Below are effective electron mass, volume per atom, density and band gap for 11 crystals that contain cadmium. They come from calculations with r2SCAN, carried out in VASP 6.6.1.

| crystal | electron mass (mₑ) | volume per atom (Å³) | density (g/cm³) | band gap (eV) |
|---|---|---|---|---|
| Mg3CdTeS3 (P3m1) | 0.245 | 25.8 | 3.3 | 1.48 |
| AlGaCdS4 (I-4) | 0.256 | 22.7 | 3.5 | 2.99 |
| MgCdS2 (P4/mmm) | 0.228 | 19.1 | 4.4 | 0.71 |
| CdZnS2 (Ima2) | 0.173 | 22.4 | 4.5 | 1.90 |
| Cs2CdSeSO6 (R3m) | 0.662 | 18.3 | 4.8 | 3.82 |
| Mg2Zn2CdO5 (Imm2) | 0.263 | 12.6 | 4.9 | 1.65 |
| Cd6Te3SeS2 (Cm) | 0.107 | 30.6 | 5.4 | 0.94 |
| Zn3CdTeSe3 (R3m) | 0.115 | 25.6 | 5.5 | 1.31 |
| BaCdF4 (R-3m) | 0.534 | 16.5 | 5.5 | 4.50 |
| Cd5HgSe3S3 (P3m1) | 0.098 | 27.3 | 5.6 | 0.74 |
| Cd2Pb3Te2Se3 (C2/m) | 0.198 | 29.0 | 7.7 | 0.48 |

- The effective electron mass is largest for Cs2CdSeSO6, with 0.662 mₑ, and smallest for Cd5HgSe3S3, with 0.098 mₑ.
- Broadly, a larger effective electron mass comes with a smaller volume per atom in this table, although the pattern is not strict.
- For Mg3CdTeS3 and CdZnS2 the order is different: Mg3CdTeS3 has the larger effective electron mass (0.245 mₑ versus 0.173 mₑ), while its volume per atom (25.8 Å³) is larger than that of CdZnS2 (22.4 Å³).